We calculated the minimum direct gaps of 6 crystals of space group I4_1/amd. The method was AM05, and the program was ABINIT. The results fill the table below. These calculations start from structures that were already relaxed with PBEsol. One column needs no calculation. The mean atomic mass comes straight from the formula.

| crystal | minimum direct gap (eV) | mean atomic mass (u) |
|---|---|---|
| ZrTiO4 | 3.447 | 33.8 |
| LuPO4 | 6.073 | 45.0 |
| TiO2 | 2.422 | 26.6 |
| InPO4 | 3.135 | 35.0 |
| TiSnO4 | 2.752 | 38.4 |
| HfTiO4 | 3.595 | 48.4 |

There is a clear trend. A larger minimum direct gap tends to come with a higher mean atomic mass. A few crystals may break it. The tendency does not hold for ZrTiO4 and TiSnO4. With 3.447 eV against 2.752 eV, ZrTiO4 has the larger minimum direct gap, but with 33.8 u against 38.4 u, its mean atomic mass is lower.